# Notes on formation energy, density and mean nearest-neighbour distance of crystals that contain tin

This table holds the formation energy, density and mean nearest-neighbour distance of 15 crystals that contain tin, calculated with PET-OMAD-S in UPET. I did not calculate the mean atomic mass. It is fixed by the formula of each crystal.

| crystal | formation energy (eV/atom) | density (g/cm³) | mean atomic mass (u) | mean nearest-neighbour distance (Å) |
|---|---|---|---|---|
| GeSn2C3 (C2/m) | 0.877 | 6.249 | 57.68 | 1.83 |
| Si4SnC5 (P3m1) | 0.041 | 4.239 | 29.11 | 1.90 |
| ZnSnN2 (R3m) | 0.021 | 6.516 | 53.03 | 2.04 |
| Si4Sn (R-3m) | 0.110 | 3.397 | 46.21 | 2.39 |
| Si3GeSn2 (Imm2) | 0.111 | 4.390 | 65.72 | 2.49 |
| Si3Sn5 (P3m1) | 0.150 | 4.915 | 84.73 | 2.59 |
| Ge5Sn7 (P3m1) | 0.056 | 5.587 | 99.51 | 2.63 |
| Cs4GeSnCl12 (R-3m) | -1.540 | 3.512 | 63.80 | 2.66 |
| Ge2Sn3Pb (Imm2) | 0.103 | 6.224 | 118.10 | 2.70 |
| Mg2ZnSn2 (P2/c) | -0.014 | 5.038 | 70.28 | 2.75 |
| Ge3SnSb4 (P-3m1) | 0.123 | 6.867 | 102.95 | 2.89 |
| Cu3Sn2Bi3 (P4mm) | 0.180 | 10.068 | 131.87 | 2.91 |
| CdSnSbCl (Pmmn) | -0.300 | 6.205 | 97.08 | 3.01 |
| Sn3Te2Se (I4/mmm) | -0.329 | 6.483 | 115.05 | 3.03 |
| Mg7Sn (P-6m2) | -0.061 | 2.684 | 36.11 | 3.15 |

- Sorting by density roughly sorts by mean atomic mass too, since higher densities tend to come with higher mean atomic masses.
- An exception is ZnSnN2: its density is higher than that of Si3Sn5 (6.516 g/cm³ against 4.915 g/cm³), yet its mean atomic mass is lower (53.03 u against 84.73 u).
- Why Si3Sn5 is less dense than ZnSnN2 despite its heavier atoms: each atom takes up more room (28.62 Å³ against 13.51 Å³). As density is mean atomic mass over volume per atom, this is the whole explanation.
- I see the same break in the pattern for GeSn2C3 compared with Ge5Sn7. GeSn2C3 has a higher density, 6.249 g/cm³ to 5.587 g/cm³, while its mean atomic mass (57.68 u) is lower than that of Ge5Sn7 (99.51 u).
- Although the atoms of Ge5Sn7 are heavier than those of GeSn2C3, Ge5Sn7 is less dense. The reason is the volume per atom: 29.58 Å³ for Ge5Sn7 against 15.33 Å³ for GeSn2C3. Density is mean atomic mass divided by that volume.
- For ZnSnN2 I get a density of 6.516 g/cm³ and for Sn3Te2Se one of 6.483 g/cm³, so nearly the same. Their mean atomic masses, 53.03 u and 115.05 u, are clearly apart.